# Transverse speed of sound, Poisson's ratio, lattice parameter a and Young's modulus for crystals with the Heusler structure that contain tin

Calculated transverse speed of sound, Poisson's ratio, lattice parameter a and Young's modulus of 10 crystals with the Heusler structure that contain tin are given below. Method: PBEsol. Program: VASP 6.6.1.

```
crystal  transverse speed of sound (km/s)  Poisson's ratio  a (Å)  Young's modulus (GPa)
TiFe2Sn                               3.7            0.263  5.959                  295.1
ZrFe2Sn                               3.4            0.263  6.158                  269.7
TiRu2Sn                               3.4            0.282  6.222                  299.1
LuRu2Sn                               2.5            0.312  6.461                  198.1
YCu2Sn                                2.2            0.327  6.537                  103.4
VCo2Sn                                2.8            0.341  5.935                  187.9
ZrNi2Sn                               2.4            0.355  6.229                  143.5
HfNi2Sn                               2.2            0.355  6.193                  149.8
LuPd2Sn                               1.7            0.389  6.622                   88.5
LiPdSn2                               1.3            0.418  6.677                   40.0
```

Of the crystals listed, LiPdSn2 has the largest lattice parameter a and VCo2Sn the smallest. In most cases, the higher the transverse speed of sound, the smaller the lattice parameter a. The tendency does not hold for LuRu2Sn and HfNi2Sn. Although the transverse speed of sound of LuRu2Sn (2.5 km/s) is higher than that of HfNi2Sn (2.2 km/s), its lattice parameter a (6.461 Å) is larger than that of HfNi2Sn (6.193 Å).